In this experiment 14 crystals that contain potassium were calculated with PBEsol in VASP 6.6.1, and their formation energy, minimum direct gap and effective electron mass are set out below. The column of mean atomic mass derives from the formula alone, not from the calculations. Calculations such as these leave open whether all of the crystals can be produced. Some exist only on paper.

\begin{tabular}{lrrrrr}
\hline
crystal & structure & formation energy (eV/atom) & minimum direct gap (eV) & electron mass (mₑ) & mean atomic mass (u) \\
\hline
RbKHg2F6 & P4/mmm & -1.9457 & 2.338 & 0.34 & 64.0 \\
K2PtC2 & P-3m1 & -0.0392 & 0.900 & 0.24 & 59.5 \\
K2TaBiO6 & Fm-3m & -1.9662 & 0.627 & 0.26 & 56.4 \\
K2Na2I2O & I4/mmm & -1.3451 & 1.406 & 0.31 & 56.3 \\
K3BiCl6 & Fm-3m & -1.5524 & 3.948 & 0.65 & 53.9 \\
KZr2BiO6 & I-42m & -2.6662 & 2.441 & 0.47 & 52.7 \\
CsKMgS2 & P-4m2 & -0.8521 & 2.261 & 0.41 & 52.1 \\
RbKCd2F6 & P4/mmm & -2.4171 & 4.555 & 0.43 & 46.3 \\
K3SbCl6 & Fm-3m & -1.5057 & 3.262 & 0.63 & 45.2 \\
K2TaAsO6 & Fm-3m & -2.0816 & 1.993 & 0.35 & 43.0 \\
RbKZn2F6 & P4/mmm & -2.5570 & 5.185 & 0.43 & 36.9 \\
KSbF6 & P4\_2/mcm & -2.5856 & 5.031 & 0.94 & 34.4 \\
KAgH2O2 & Pm & -0.9146 & 1.095 & 0.47 & 30.2 \\
KBeN & Cmce & -0.5720 & 1.612 & 0.40 & 20.7 \\
\hline
\end{tabular}

Of the crystals in the table, RbKZn2F6 has the largest minimum direct gap, at 5.185 eV, and K2TaBiO6 the smallest, at 0.627 eV. The effective electron mass and the minimum direct gap broadly go together: crystals whose effective electron mass is larger mostly have a larger minimum direct gap. KAgH2O2 and RbKHg2F6 do not fit the pattern. With 0.47 mₑ, KAgH2O2 has a larger effective electron mass than RbKHg2F6 with 0.34 mₑ, yet the minimum direct gap of KAgH2O2 (1.095 eV) is smaller than that of RbKHg2F6 (2.338 eV).